### Table of volume per atom, density of states near the Fermi level and density for crystals that contain cobalt

The following table contains calculated volume per atom, density of states near the Fermi level and density for 10 crystals that contain cobalt. The calculations were done with PBEsol in VASP. Some of the crystals considered here exist only on paper, and these calculations do not establish whether they can be made.

| crystal | volume per atom (Å³) | DOS within 0.2 eV of the Fermi level (states/eV per atom) | density (g/cm³) |
|---|---|---|---|
| Co3WSi4 (R3) | 11.791 | 0.74 | 8.326 |
| LaTaCoAu (Amm2) | 20.180 | 0.87 | 11.844 |
| Co2AgMo (P4/mmm) | 12.735 | 1.29 | 10.486 |
| Fe4Co3Pt (Im-3m) | 11.724 | 1.11 | 10.539 |
| Co2Cu3AgBi2 (R3m) | 16.297 | 0.85 | 10.627 |
| Sc2InCo (P4/mmm) | 18.249 | 0.51 | 5.998 |
| La2HfCoO6 (P4/mmm) | 12.382 | 0.18 | 8.197 |
| CoNiWSi6 (P3m1) | 13.687 | 0.28 | 6.336 |
| Li4In2CoPd (R3m) | 14.908 | 0.53 | 5.886 |
| Co2RuSi6 (Immm) | 13.246 | 0.44 | 5.397 |

For these crystals, knowing the density of states near the Fermi level says little about the volume per atom. In this set, the volume per atom is largest for LaTaCoAu and smallest for Fe4Co3Pt.